# Computed band gaps for a set of crystals that contain oxygen

Calculations with rev-vdW-DF2 in CP2K 2026.2 gave the band gaps of 9 crystals that contain oxygen, which the table reports. The geometries had been relaxed with PBE before the present calculations. The calculations do not determine the mean atomic mass, which the formula gives.

```
crystal             mean atomic mass (u)  band gap (eV)
Hf3SnO8 (Amm2)                        65            2.8
CuO (P4_2/mmc)                        40            0.0
ZrSiO4 (I4_1/amd)                     31            4.5
Zr3GeO8 (I-42m)                       40            4.0
HfNbO4 (P-4m2)                        56            0.0
GePbCO6 (P2)                          43            1.1
Sr2TiNbO6 (P4/mmm)                    41            0.0
Lu4NbAlO10 (Cc)                       61            3.4
Sr2TiSnO6 (I4/m)                      44            2.8
```

Ordering the crystals by band gap gives no recognisable order in the mean atomic mass.